# Computed change in volume per atom and distance to the site's neighbours of point defects in crystals that contain oxygen

Using SevenNet-0 within SevenNet 0.13.0, we calculated the change in volume per atom and distance to the site's neighbours of 12 point defects in crystals that contain oxygen. The results are collected in the table.

| crystal | crystal structure | defect | change in volume (%) | mean distance to neighbours (Å) |
|---|---|---|---|---|
| Zn2SiSnO6 | R3 | Ga-doped, cell of 40 atoms | -0.66 | 2.067 |
| GaInO3 | P6_3/mmc | 16.7% Ge | -1.59 | 1.993 |
| TaAlO4 | Cmmm | Si-doped, cell of 24 atoms | -2.42 | 1.816 |
| MgGe2O5 | Pc | P-doped, cell of 32 atoms | 2.00 | 2.315 |
| SiGeSn2O8 | Pm | 12.5% Al | -1.69 | 1.941 |
| TaBO4 | I4_1/amd | W-doped, cell of 36 atoms | 0.54 | 2.089 |
| In2O3 | R-3c | Ce-doped, cell of 30 atoms | 2.15 | 2.317 |
| MgZnO2 | P4/mmm | F-doped, cell of 32 atoms | 2.10 | 2.265 |
| ZnO | wurtzite | Cl-doped, cell of 36 atoms | 3.36 | 2.405 |
| WMoO6 | P4mm | 8.33% N | 1.40 | 1.763 |
| Zr3HfO8 | Amm2 | 6.25% N | 0.48 | 2.121 |
| MgZn4CdO6 | P3m1 | 16.7% N | 0.59 | 2.042 |

Of all entries, Cl-doped ZnO shows the largest distance to the site's neighbours, 2.405 Å, whereas the distance to the site's neighbours of WMoO6 with 8.33% N, 1.763 Å, is the smallest. The distance to the site's neighbours generally follows the change in volume per atom, being larger in crystals whose change in volume per atom is larger. One departure from the trend concerns WMoO6 with 8.33% N and Ga-doped Zn2SiSnO6: the change in volume per atom of WMoO6 with 8.33% N is larger (1.40 % versus -0.66 %), yet its distance to the site's neighbours (1.763 Å) is smaller than that of Ga-doped Zn2SiSnO6 (2.067 Å).